Calculated density and volume per atom for a set of crystals that contain sulfur

The following table presents the density and volume per atom of 13 crystals that contain sulfur, as calculated with PET-OMAD-S using UPET 0.3.1. Unlike the other quantities, the mean atomic mass is determined by the formula alone and was not calculated.

```
crystal,structure,mean atomic mass (u),density (g/cm³),volume per atom (Å³)
NaS,P6_3/mmc,28,2.1,21.69
NaNbS3,Amm2,42,3.2,22.24
Li2CdSnS4,Pmn2_1,47,3.5,22.34
YTi2S4I,P4/mmm,55,3.7,24.66
ZnCu2SiS4,I-4,44,4.1,17.55
SrLi2Ta2S7,I4/mmm,57,4.8,19.73
Zn2Cd4Se3S3,P3m1,76,5.2,24.48
Mg2Hg2SeS3,R3m,78,5.2,24.72
Zn4Cd6Te3SeS6,P1,80,5.3,25.11
Zr3Hf2S10,I4/mmm,63,5.4,19.49
WSO6,P4/mmm,39,5.4,11.92
Hg4Te2SeS,P3m1,146,7.9,30.75
Nb4Se3S,P-6m2,80,7.9,16.73
```

Among the crystals in the table, 5 contain selenium. Their mean density is 6.3 g/cm³, compared with 4.0 g/cm³ for the remainder. A higher mean atomic mass is, for the most part, accompanied by a higher density.

One deviation concerns SrLi2Ta2S7 and WSO6. The mean atomic mass is higher for SrLi2Ta2S7, at 57 u against 39 u, but the density of SrLi2Ta2S7, 4.8 g/cm³, is lower than that of WSO6, 5.4 g/cm³. That SrLi2Ta2S7 is less dense than WSO6 while having the heavier atoms is explained by the space they occupy: 19.73 Å³ per atom in SrLi2Ta2S7 and 11.92 Å³ in WSO6. Density depends only on mean atomic mass and volume per atom, and here the volume prevails.